Volume per atom and elastic constant C33 of crystals that contain niobium

Below are the calculated volume per atom and elastic constant C33 of 13 crystals that contain niobium. The calculations used SevenNet-l3i5 as implemented in SevenNet 0.13.0.

| crystal | structure | volume per atom (Å³) | C33 (GPa) |
|---|---|---|---|
| Ta3Nb3AlPt | R3 | 17.6 | 242.28 |
| TaNbW5Mo | R3m | 16.5 | 361.64 |
| Sr3LiNbO6 | R-3c | 14.6 | 165.24 |
| Nb5Al2C3 | R-3m | 14.1 | 277.54 |
| Sr3Hf2NbO9 | P4/mmm | 14.0 | 314.34 |
| TaNbN | P3m1 | 13.7 | 390.16 |
| CaNb2PbO6 | P4/mmm | 13.6 | 315.15 |
| TiNbPb2O6 | P4/mmm | 13.2 | 278.54 |
| NbGaC2 | P6_3mc | 13.2 | 214.75 |
| TaNbN2 | P321 | 11.7 | 557.22 |
| HfNb3O8 | P-42m | 11.1 | 207.33 |
| Ti2Nb3WN6 | P3m1 | 10.5 | 276.59 |
| NbMoB4 | P6/mmm | 9.1 | 409.82 |

In elastic constant C33, the table spans from Sr3LiNbO6, at 165.24 GPa, up to TaNbN2, at 557.22 GPa. In this table, elastic constant C33 and volume per atom show no clear relation to each other.

Whether every crystal considered here can be made is not something these calculations can establish, and some exist only on paper.